# Computed density of states near the Fermi level and density, crystals that contain copper

Calculations with PBEsol in VASP gave the density of states near the Fermi level and density shown below for 7 crystals that contain copper.

| crystal | DOS within 0.2 eV of the Fermi level (states/eV per atom) | density (g/cm³) |
|---|---|---|
| Ti2MnAl2FeCu2 (P-4m2) | 0.743 | 6.35 |
| TaCu6W (P4/mmm) | 0.569 | 11.80 |
| Ni3CuAg2Sn2 (Pmm2) | 0.511 | 9.94 |
| Al2CoCu (Pmc2_1) | 0.428 | 5.94 |
| CuS (Cccm) | 0.380 | 4.54 |
| Cu3BiP (Pmm2) | 0.368 | 8.16 |
| Al2CuAg2 (R3m) | 0.233 | 7.23 |

For these crystals, the density of states near the Fermi level is not a useful indicator of the density. The 3 crystals that contain aluminium have a mean density of 6.51 g/cm³. The others average 8.61 g/cm³.